Table of layer spacing and effective electron mass: sheets that contain selenium

Here we compare 8 sheets that contain selenium by their layer spacing and effective electron mass. The values are not measured but calculated, with PBE+D3(BJ) in VASP.

| crystal | form | layer spacing (Å) | electron mass (mₑ) |
|---|---|---|---|
| BiSb5Te6Se3 | 2 layers | 9.87 | 0.087 |
| Bi4Sb2Te6Se3 | 2 layers | 9.94 | 0.091 |
| In2TeSe | 3 layers | 8.48 | 0.126 |
| GaInSeS | 3 layers | 8.01 | 0.174 |
| ZrHfSe2S2 | 2 layers | 5.93 | 0.377 |
| Hf3SeS5 | 3 layers | 5.85 | 0.418 |
| Al2SeS | 3 layers | 8.00 | 0.492 |
| ZrSnSe3S | 2 layers | 6.08 | 0.583 |

As a rule, though not always, the crystals whose effective electron mass is larger are those whose layer spacing is smaller. Compare Al2SeS with ZrHfSe2S2. The effective electron mass of Al2SeS is 0.492 mₑ, that of ZrHfSe2S2 0.377 mₑ, and yet the layer spacing of Al2SeS (8.00 Å) is larger than that of ZrHfSe2S2 (5.93 Å).

Among the crystals listed, 5 contain sulfur. Their effective electron mass averages 0.409 mₑ, compared with 0.101 mₑ for the others. Looking down the column for effective electron mass, we find the largest value for ZrSnSe3S (0.583 mₑ) and the smallest for BiSb5Te6Se3 (0.087 mₑ).